### Maximum atomic spin moment and density of states near the Fermi level for a set of point defects in crystals that contain iron

The table lists maximum atomic spin moment and density of states near the Fermi level for 11 point defects in crystals that contain iron, calculated with HSE06 in the unnamed code. Before the property calculations, each structure was relaxed with PBEsol.

```
crystal   crystal structure                                              defect  max. spin moment of an atom (μB)  DOS within 0.4 eV of the Fermi level (states/eV per atom)
Fe5SiB2              I4/mcm                          Ga-doped, cell of 32 atoms                             2.806                                                      0.277
Fe11Si5               Pm-3m                          Co-doped, cell of 32 atoms                             2.950                                                      0.369
Fe6Ge2B               P-62m                 Fe-on-Ge antisite, cell of 27 atoms                             3.025                                                      0.298
Fe                      fcc          close pair of Ir dopants, cell of 27 atoms                             3.035                                                      0.486
Fe2Co3Ge              P-3m1                          Cr-doped, cell of 36 atoms                             3.325                                                      0.136
FeCo2Si             Heusler                          Rh-doped, cell of 32 atoms                             3.335                                                      0.114
Zr6Al2Fe              P-62m  Fe-on-Zr antisite (13-fold site), cell of 27 atoms                             3.403                                                      0.721
Fe3Ge              P6_3/mmc                          Mn-doped, cell of 24 atoms                             3.493                                                      0.364
FeNi3            Cu3Au type                          Mg-doped, cell of 32 atoms                             3.508                                                      0.216
FeNiPt2              P4/mmm                                              25% Co                             3.709                                                      0.255
FePd3            Cu3Au type                          Ru-doped, cell of 32 atoms                             3.823                                                      0.378
```

Here the density of states near the Fermi level gives no clear indication of the maximum atomic spin moment. The density of states near the Fermi level is highest for the Fe-on-Zr antisite in Zr6Al2Fe (0.721 states/eV per atom) and lowest for Rh-doped FeCo2Si (0.114 states/eV per atom).